**Sulfur interstitials: gap between filled and empty levels and defect formation energy**

We begin with a table of 12 sulfur interstitials and their gap between filled and empty levels and defect formation energy. The values come from calculations with PBEsol, carried out in GPAW 26.7.0.

```
crystal       crystal structure                                                                      defect  gap between filled and empty levels (eV)  defect formation energy (eV)
ZrSiS                    P4/nmm   S interstitial, −2.4% biaxial strain in the (001) plane, cell of 25 atoms                                      0.00                           5.2
ZnCu2SnSe2S2               Fmm2                                            S interstitial, cell of 33 atoms                                      0.00                           1.7
MgZn2CdS4                  P3m1  S interstitial, +1.5% biaxial strain in the (0001) plane, cell of 33 atoms                                      1.12                           1.5
MnCr2S4                  spinel                                            S interstitial, cell of 29 atoms                                      0.05                           1.5
Pb2SeS                     R-3m                                            S interstitial, cell of 29 atoms                                      0.25                           1.4
Cd3SeS2                    P3m1                                            S interstitial, cell of 37 atoms                                      0.46                           1.3
GaCuTeS                     R3m                                            S interstitial, cell of 29 atoms                                      0.14                           1.3
Zn4Te3S                   P-43m                                            S interstitial, cell of 33 atoms                                      1.26                           0.9
Na2S               antifluorite                                            S interstitial, cell of 49 atoms                                      1.98                           0.8
Ge3Sn3Te5S                   P1                                            S interstitial, cell of 25 atoms                                      0.06                           0.7
BaNa2S2                   P-3m1                                            S interstitial, cell of 31 atoms                                      2.50                           0.6
Tl3SbS3                     R3m                                            S interstitial, cell of 29 atoms                                      1.04                           0.4
```

The defect formation energy ranges from 0.4 eV for the S interstitial in Tl3SbS3 to 5.2 eV for the S interstitial in ZrSiS. The gap between filled and empty levels and the defect formation energy tend to move in opposite directions: where the gap between filled and empty levels is larger, the defect formation energy is mostly lower. The tendency is not without exceptions. Compare the S interstitial in MgZn2CdS4 with the S interstitial in Ge3Sn3Te5S: the gap between filled and empty levels of the S interstitial in MgZn2CdS4, 1.12 eV, is larger than the 0.06 eV of the S interstitial in Ge3Sn3Te5S, and yet the defect formation energy of the S interstitial in MgZn2CdS4, 1.5 eV, is higher than that of the S interstitial in Ge3Sn3Te5S, 0.7 eV. The S interstitial in Na2S and the S interstitial in Tl3SbS3 also go against the tendency. The S interstitial in Na2S has the larger gap between filled and empty levels of the two, 1.98 eV compared with 1.04 eV, but its defect formation energy of 0.8 eV is higher than the 0.4 eV of the S interstitial in Tl3SbS3.